Calculation setup: PET-OMat-S, code UPET. The table gives mean nearest-neighbour distances for 11 crystals that contain oxygen. The average atomic mass column is taken from the chemical formula, not computed.

| crystal | structure | mean atomic mass (u) | mean nearest-neighbour distance (Å) |
|---|---|---|---|
| EuBi2BrO4 | P4/mmm | 89 | 2.445 |
| LuCrO3 | Pnma | 55 | 2.043 |
| KScHf2O6 | Amm2 | 54 | 2.094 |
| Ag2MoO4 | spinel | 54 | 1.994 |
| GdErV2O8 | I-4m2 | 46 | 1.838 |
| YScTaNbO8 | P2 | 45 | 1.980 |
| Ca2TiPbO6 | I4/m | 43 | 2.086 |
| ZnCu2O4 | I4_1/a | 37 | 1.888 |
| Li2NbAsO6 | R-3 | 28 | 1.900 |
| MgCr4O8 | F-43m | 28 | 1.975 |
| Ni2P2O7 | P2_1/c | 26 | 1.632 |

As a rule, mean nearest-neighbour distance and mean atomic mass go up together here: a larger mean nearest-neighbour distance mostly comes with a higher mean atomic mass. The tendency breaks for MgCr4O8 and GdErV2O8. Although the mean nearest-neighbour distance of MgCr4O8 (1.975 Å) is larger than that of GdErV2O8 (1.838 Å), the mean atomic mass of MgCr4O8 (28 u) is lower than that of GdErV2O8 (46 u). With mean nearest-neighbour distance at 1.994 Å and 1.975 Å, Ag2MoO4 and MgCr4O8 are almost equal there, yet their mean atomic mass differs: 54 u against 28 u.